For 9 crystals that contain carbon, we calculated the Fermi velocity and density of states near the Fermi level. The calculations used RPBE and were carried out in GPAW. Before these calculations, the structures had already been relaxed with PBEsol. The mean atomic mass needs no simulation. Each formula determines it.

```
crystal          mean Fermi velocity (×10⁵ m/s)  DOS within 0.2 eV of the Fermi level (states/eV per atom)  mean atomic mass (u)
TiTaC (P3m1)                               2.70                                                      0.960                 80.28
TaC (WC type)                              3.70                                                      0.816                 96.48
NbC (WC type)                              3.70                                                      0.806                 52.46
ZrVCN (P3m1)                               2.38                                                      0.773                 42.05
TaVCN (P3m1)                               2.88                                                      0.662                 64.48
CrMoC2 (R-3m)                              3.85                                                      0.498                 42.99
NbC (rock salt)                            8.22                                                      0.360                 52.46
HfMoC2 (R-3m)                              5.14                                                      0.313                 74.62
SnGeSiC (Pmm2)                             8.42                                                      0.277                 57.86
```

The Fermi velocity is highest for SnGeSiC (8.42 ×10⁵ m/s) and lowest for ZrVCN (2.38 ×10⁵ m/s). There is a clear tendency here. The Fermi velocity is usually lower when the density of states near the Fermi level is higher. TaC and ZrVCN go against this tendency. TaC has the higher density of states near the Fermi level, 0.816 states/eV per atom against 0.773 states/eV per atom. Yet its Fermi velocity is higher, 3.70 ×10⁵ m/s against 2.38 ×10⁵ m/s. Crystals that contain tantalum number 3 here. They have a mean Fermi velocity of 3.09 ×10⁵ m/s, while the others have one of 5.29 ×10⁵ m/s. Not all of these crystals are known to be makeable. Calculations of this kind cannot settle that, and some exist only on paper.